**Computed density of states near the Fermi level, band gap and surface energy for films that contain iodine**

For 6 films that contain iodine, the density of states near the Fermi level, band gap and surface energy were calculated with PBE using GPAW and are given below.

<table>
<tr><th>crystal</th><th>crystal structure</th><th>film</th><th>DOS within 0.2 eV of the Fermi level (states/eV per atom)</th><th>band gap (eV)</th><th>surface energy (J/m²)</th></tr>
<tr><td>SrLaI4(001)</td><td>C2/c</td><td>9.3 Å</td><td>0.7</td><td>0.00</td><td>0.3</td></tr>
<tr><td>ScCu2IN2(100)</td><td>I-4m2</td><td>8.1 Å</td><td>0.5</td><td>0.00</td><td>0.5</td></tr>
<tr><td>Ni2PI(100)</td><td>Pmn2_1</td><td>3.5 Å</td><td>0.6</td><td>0.00</td><td>0.2</td></tr>
<tr><td>PdPtSbI(11-20)</td><td>P3m1</td><td>4.2 Å</td><td>0.7</td><td>0.00</td><td>0.3</td></tr>
<tr><td>MgHf2IN3(110)</td><td>P4/mmm</td><td>11.2 Å</td><td>0.3</td><td>0.00</td><td>0.5</td></tr>
<tr><td>Ni2AsI(11-20)</td><td>P-6m2</td><td>3.7 Å</td><td>1.0</td><td>0.00</td><td>0.1</td></tr>
</table>

In general, the density of states near the Fermi level is lower where the surface energy is higher. SrLaI4(001) and Ni2PI(100) run against this tendency. The surface energy is 0.3 J/m² for SrLaI4(001) and 0.2 J/m² for Ni2PI(100), but the density of states near the Fermi level of SrLaI4(001), 0.7 states/eV per atom, is higher than that of Ni2PI(100), 0.6 states/eV per atom.